**Band gap and refractive index of crystals that contain chlorine**

For 12 crystals that contain chlorine we calculated the band gap and refractive index with PBEsol, using Quantum ESPRESSO 7.5, and the results are collected in the following table. The crystal structures had been relaxed with PBE before these calculations. Note for the mean atomic mass: it comes from the formula alone, not from the calculations.

| crystal | structure | mean atomic mass (u) | band gap (eV) | long-wavelength refractive index |
|---|---|---|---|---|
| CdHSeCl | P6_3mc | 57 | 1.58 | 2.07 |
| Rb2PtCl6 | Fm-3m | 64 | 1.84 | 1.76 |
| CsRbPtCl6 | F-43m | 70 | 1.92 | 1.74 |
| CdHClO | P6_3mc | 41 | 2.31 | 1.89 |
| TlCl | rock salt | 120 | 2.43 | 2.04 |
| KTlCl2 | P4/mmm | 79 | 2.75 | 1.82 |
| CsRbICl | P4mm | 95 | 3.97 | 1.58 |
| BaBrCl | P4/nmm | 84 | 4.28 | 1.86 |
| Cs3BrCl2 | P-3m1 | 92 | 4.53 | 1.69 |
| CsCaBrCl2 | P4/mmm | 65 | 4.75 | 1.68 |
| CsCaCl3 | cubic perovskite | 56 | 5.15 | 1.66 |
| CaCl2 | Pnnm | 37 | 5.25 | 1.67 |

Crystals with a higher refractive index mostly have a smaller band gap. Not every pair fits. TlCl has a refractive index of 2.04 and Rb2PtCl6 one of 1.76, so the refractive index of TlCl is higher, but the band gap of TlCl is larger: 2.43 eV, compared with 1.84 eV for Rb2PtCl6. Of the crystals in the table, CdHSeCl has the highest refractive index, at 2.07, and CsRbICl has the lowest refractive index, at 1.58.